Screening of films with (110) faces: work function and density of states near the Fermi level

This table reports calculated work function and density of states near the Fermi level for 16 films with (110) faces. All values come from LDA calculations performed in GPAW 26.7.0. The calculations were performed on structures that had been relaxed with r2SCAN beforehand.

| crystal | crystal structure | film | work function (eV) | DOS within 0.2 eV of the Fermi level (states/eV per atom) |
|---|---|---|---|---|
| VWSi4(110) | C2/m | 11.7 Å | 5.13 | 0.499 |
| AlRu(110) | CsCl type | 8.4 Å | 4.98 | 0.871 |
| V2In(110) | I4/mmm | 6.7 Å | 4.66 | 1.325 |
| LiGa2Ir(110) | Heusler | 8.5 Å | 4.53 | 0.400 |
| Al3Ru2(110) | I4/mmm | 6.5 Å | 4.83 | 0.577 |
| WSi2(110) | I4/mmm | 11.3 Å | 4.58 | 0.486 |
| Ta2NbIr(110) | Heusler | 4.5 Å | 4.60 | 1.080 |
| HfNbC2(110) | P4/mmm | 9.1 Å | 3.90 | 0.240 |
| ScS(110) | rock salt | 5.5 Å | 3.23 | 0.713 |
| ScH2(110) | fluorite | 6.7 Å | 2.55 | 0.294 |
| Mo(110) | bcc | 19.9 Å | 4.85 | 0.728 |
| Al2RhIr(110) | P4/mmm | 6.3 Å | 5.15 | 0.470 |
| NiPdSi2(110) | Pmm2 | 11.4 Å | 5.00 | 0.244 |
| AuSn(110) | CsCl type | 12.3 Å | 4.60 | 0.427 |
| TiTaSi2Ge2(110) | F222 | 8.5 Å | 4.41 | 0.638 |
| Cr2In(110) | I4/mmm | 6.4 Å | 4.84 | 1.124 |

The density of states near the Fermi level ranges from 0.240 states/eV per atom for HfNbC2(110) to 1.325 states/eV per atom for V2In(110). No consistent tendency in the density of states near the Fermi level can be read from the work function for this set of crystals. AlRu(110) and NiPdSi2(110) have nearly the same work function (4.98 eV and 5.00 eV), yet their density of states near the Fermi level values differ clearly, at 0.871 states/eV per atom against 0.244 states/eV per atom.